### Table of density of states near the Fermi level and Fermi velocity for crystals with the fcc structure

Calculated values of the density of states near the Fermi level and Fermi velocity for 13 crystals with the fcc structure are collected in the table. The calculations used LDA in Elk. The crystal structures were relaxed beforehand with PBEsol, a different method from the one used for these values.

| crystal | DOS within 0.2 eV of the Fermi level (states/eV per atom) | mean Fermi velocity (×10⁵ m/s) |
|---|---|---|
| Re | 0.85 | 7.5 |
| Ru | 1.05 | 7.0 |
| Co | 1.18 | 3.6 |
| Pb | 0.49 | 14.1 |
| Ti | 1.67 | 3.6 |
| Li | 0.50 | 7.8 |
| Cu | 0.30 | 11.0 |
| Ca | 1.30 | 3.4 |
| Au | 0.28 | 13.3 |
| Pt | 1.78 | 4.3 |
| Hf | 1.44 | 4.8 |
| Y | 1.45 | 3.7 |
| Ag | 0.26 | 14.2 |

Pt has the highest density of states near the Fermi level in the table, 1.78 states/eV per atom, and Ag the lowest, 0.26 states/eV per atom. A higher density of states near the Fermi level mostly goes with a lower Fermi velocity in this table. Pt goes against this tendency. Its density of states near the Fermi level is higher than that of Ca (1.78 states/eV per atom against 1.30 states/eV per atom), yet its Fermi velocity, 4.3 ×10⁵ m/s, is higher than the 3.4 ×10⁵ m/s of Ca. A second exception involves Hf and Co. Hf has the higher density of states near the Fermi level (1.44 states/eV per atom against 1.18 states/eV per atom), yet its Fermi velocity of 4.8 ×10⁵ m/s is higher than the 3.6 ×10⁵ m/s found for Co.